**Calculated effective electron mass, effective hole mass and band gap of crystals of three elements**

Below are calculated effective electron mass, effective hole mass and band gap for 10 crystals of three elements. The method throughout is rev-vdW-DF2, and the code is CP2K 2026.2. The mean atomic mass is not a calculated result. It follows directly from the formula.

```
crystal    structure  mean atomic mass (u)  electron mass (mₑ)  hole mass (mₑ)  band gap (eV)
Si2SnO6           C2                  30.1               0.551           2.784           3.21
RbLiI2        P4/mmm                  86.6               0.325           0.829           2.97
BaTiO3          P4mm                  46.6               0.609           1.166           1.72
AuBS2          I-42d                  68.0               0.213           0.646           1.32
RbLi3I4        Pm-3m                  76.7               0.299           0.745           3.16
Rb3LiI4        Pm-3m                  96.4               0.351           0.906           3.01
Mg3HgSe4       P-43m                  73.7               0.119           0.316           1.16
Rb2Pd3Te4       Fddd                 111.2               0.466           0.662           0.32
Lu4Ti3O12        R-3                  54.5               1.368           0.928           2.66
WBr2O2          Pmma                  75.1               0.385           1.159           0.57
```

The effective electron mass and the effective hole mass mostly rise together here, with a few crystals out of step. An exception to watch for is Rb2Pd3Te4. Its effective electron mass of 0.466 mₑ is above the 0.325 mₑ of RbLiI2, and still its effective hole mass (0.662 mₑ) is smaller than that of RbLiI2 (0.829 mₑ). The largest effective electron mass belongs to Lu4Ti3O12, with 1.368 mₑ, and the smallest effective electron mass to Mg3HgSe4, with 0.119 mₑ. If we take only the 4 crystals that contain oxygen, the effective electron mass averages 0.728 mₑ. Over the remaining crystals it averages 0.295 mₑ.